Calculated values (PBEsol, VASP) of the volume per atom, density and maximum atomic spin moment are listed for 9 crystals that contain manganese. The column of mean atomic mass is derived from the formula alone.

| crystal | structure | volume per atom (Å³) | density (g/cm³) | mean atomic mass (u) | max. spin moment of an atom (μB) |
|---|---|---|---|---|---|
| Mn5CdS | P4/mmm | 13.1 | 7.6 | 59.88 | 3.08 |
| MnFeBiSbO6 | R3 | 11.8 | 7.6 | 53.75 | 3.50 |
| MnPd3 | Cu3Au type | 14.3 | 10.9 | 93.55 | 3.82 |
| Mn2FeCo3P3 | Amm2 | 10.7 | 7.5 | 48.38 | 2.65 |
| TiMnO3 | R-3 | 10.5 | 4.8 | 30.16 | 4.24 |
| YMnCo | Imma | 15.2 | 7.4 | 67.59 | 2.23 |
| NaMnO2 | P-1 | 10.7 | 4.3 | 27.48 | 3.46 |
| LiMn3Fe2O8 | R3m | 9.4 | 5.2 | 29.39 | 3.40 |
| MnCoNi5Pd | P4/mmm | 11.3 | 9.5 | 64.22 | 3.46 |

- YMnCo has the largest volume per atom in the table, 15.2 Å³, and LiMn3Fe2O8 the smallest, 9.4 Å³.
- Crystals with a higher mean atomic mass mostly have a larger volume per atom as well.
- TiMnO3 and NaMnO2 go against this. TiMnO3 has the higher mean atomic mass (30.16 u against 27.48 u), yet its volume per atom is smaller: 10.5 Å³ against 10.7 Å³.
- Mean volume per atom: 10.6 Å³ for the 4 crystals that contain oxygen, 12.9 Å³ for the rest.